### Crystals that contain sodium, calculated band gap and effective electron mass

We ran PBEsol calculations in VASP for 9 crystals that contain sodium and report their band gap and effective electron mass in the following table.

| crystal | structure | band gap (eV) | electron mass (mₑ) |
|---|---|---|---|
| Na6WSiO8 | P2 | 3.047 | 3.397 |
| NaLi4F5 | I4/mmm | 7.838 | 0.828 |
| Na5Li3F8 | I4/mmm | 6.761 | 0.617 |
| K2Na3F5 | R-3m | 6.042 | 0.546 |
| Na6HS2Cl | C2 | 2.554 | 0.484 |
| Na2GeS3 | Cmc2_1 | 2.368 | 0.424 |
| NaLi3Br4 | Pm-3m | 4.624 | 0.329 |
| Na3LuCdSe4 | P-43m | 0.951 | 0.305 |
| Na7LiS4 | P-43m | 2.537 | 0.289 |

Of all entries, Na6WSiO8 has the largest effective electron mass (3.397 mₑ), while Na7LiS4 has the smallest (0.289 mₑ). In most cases, the crystal with the larger effective electron mass also has the larger band gap. Against the tendency, the band gap of Na6WSiO8 is smaller than that of Na5Li3F8 (3.047 eV against 6.761 eV), even though Na6WSiO8 has the larger effective electron mass (3.397 mₑ against 0.617 mₑ).